The table below lists the distance to the site's neighbours, maximum gap near the Fermi level and change in volume per atom of 12 point defects in crystals that contain cadmium, all calculated with PBEsol in VASP.

```
crystal     crystal structure                      defect  mean distance to neighbours (Å)  max. gap near the Fermi level (eV)  change in volume (%)
ZnCdC2O6                  R-3                    12.5% Ga                             1.76                                2.90                   2.9
CdTe              zinc blende  As-doped, cell of 32 atoms                             2.58                                0.61                  -1.6
SrCdF4                   R-3m   S-doped, cell of 24 atoms                             2.70                                2.00                  11.0
MgZnCdS3                 P3m1  Se-doped, cell of 24 atoms                             2.67                                0.53                   1.3
Zn2CdS3                  P3m1  In-doped, cell of 36 atoms                             2.54                                1.04                   0.9
Cd4Te3Se                 Pmm2  Sb-doped, cell of 32 atoms                             2.74                                0.36                   0.9
Mg2ZnCdO4                  Pm                    12.5% Bi                             2.26                                1.48                   4.0
MgCdS2                   R-3m  Al-doped, cell of 28 atoms                             2.50                                1.34                  -1.1
MgCd2S3                Pmn2_1                    8.33% Sb                             2.73                                0.58                   2.6
MgCdHgS3                 P3m1  In-doped, cell of 24 atoms                             2.50                                0.79                   1.3
ZnCd3Se2S2                R3m                    12.5% Cl                             2.74                                0.59                   2.0
CaCdC2O6                  R-3   B-doped, cell of 40 atoms                             1.37                                3.43                   0.3
```

A similar distance to the site's neighbours does not guarantee a similar maximum gap near the Fermi level: S-doped SrCdF4 and Sb-doped Cd4Te3Se have 2.70 Å and 2.74 Å, respectively, but 2.00 eV and 0.36 eV. Moving to entries with a larger distance to the site's neighbours, one usually finds that the maximum gap near the Fermi level is smaller. This does not hold for S-doped SrCdF4 compared with In-doped MgCdHgS3. With a larger distance to the site's neighbours, 2.70 Å versus 2.50 Å, S-doped SrCdF4 nonetheless has a larger maximum gap near the Fermi level, 2.00 eV versus 0.79 eV. A further counterexample is given by ZnCd3Se2S2 with 12.5% Cl relative to Se-doped MgZnCdS3. Here the larger distance to the site's neighbours belongs to ZnCd3Se2S2 with 12.5% Cl (2.74 Å vs. 2.67 Å), and yet ZnCd3Se2S2 with 12.5% Cl has a larger maximum gap near the Fermi level, 0.59 eV as opposed to 0.53 eV. Averaged over the 3 entries that contain oxygen, the distance to the site's neighbours is 1.80 Å, whereas the remaining crystals average 2.63 Å.